The table below collects the shear modulus and formation energy of 14 crystals of three elements, all of which were calculated at the SevenNet-0+D3(BJ) level with SevenNet.

```
crystal    structure  shear modulus (GPa)  formation energy (eV/atom)
Li3PSe4        I-42m                 4.43                     -0.7644
Ga5InTe6          Cm                10.01                     -0.2979
Bi3As5O12         P1                 8.92                     -1.2606
Sb4Se5S       Pmn2_1                12.41                     -0.3136
Cd2HgF6         C2/m                15.45                     -1.9210
TiSiO4        I4_1md               132.08                     -2.8615
GaInS2         P-6m2                17.16                     -0.6405
NbBiO4          P2/c                45.03                     -2.1335
MgMnSe2        P-4m2                11.08                     -0.8145
Sc4AlN5         C2/m               118.02                     -1.9386
Al2SeS         P-6m2                13.24                     -0.7831
Sn2Se3S         C2/m                14.62                     -0.4461
CdHg4Te5       I-4m2                 7.15                     -0.1554
MgNb2O6         P2/c                46.20                     -2.6196
```

At one end of the range of shear moduli stands TiSiO4 with 132.08 GPa, at the other Li3PSe4 with 4.43 GPa. Taken together, the entries show the shear modulus falling as the formation energy grows in most cases, so that a higher formation energy mostly goes with a lower shear modulus. One pair that goes against it is Sn2Se3S and Bi3As5O12. Although Sn2Se3S has the higher formation energy, -0.4461 eV/atom compared with -1.2606 eV/atom, its shear modulus of 14.62 GPa is higher than the 8.92 GPa of Bi3As5O12. Cd2HgF6 and Sc4AlN5 have nearly the same formation energy, -1.9210 eV/atom and -1.9386 eV/atom, but clearly different shear moduli, 15.45 GPa and 118.02 GPa.